# Data brief on crystals of the NiAs type: Poisson's ratio, bulk modulus, Young's modulus and lattice parameter c

The table lists 7 crystals of the NiAs type with their Poisson's ratio, bulk modulus, Young's modulus and lattice parameter c. I calculated all values with LDA in CP2K 2026.2.

```
crystal  Poisson's ratio  bulk modulus (GPa)  Young's modulus (GPa)   c (Å)
HgSe               0.479                75.7                      9  6.7737
GaN                0.394               232.1                    148  5.0198
GaAs               0.381                83.6                     60  6.2908
SiGe               0.331                85.8                     86  5.8616
CoBi               0.288               127.4                    162  5.2203
MnTe               0.255                51.8                     76  6.2368
MnSe               0.249                65.6                     99  5.9510
```

The Young's modulus and the lattice parameter c tend to move in opposite directions in this table. CoBi and GaN do not fit the tendency. With 162 GPa against 148 GPa, CoBi has the higher Young's modulus, while its lattice parameter c of 5.2203 Å is larger than the 5.0198 Å of GaN. Of all entries, HgSe shows the largest lattice parameter c, 6.7737 Å. At the other end is GaN, with 5.0198 Å.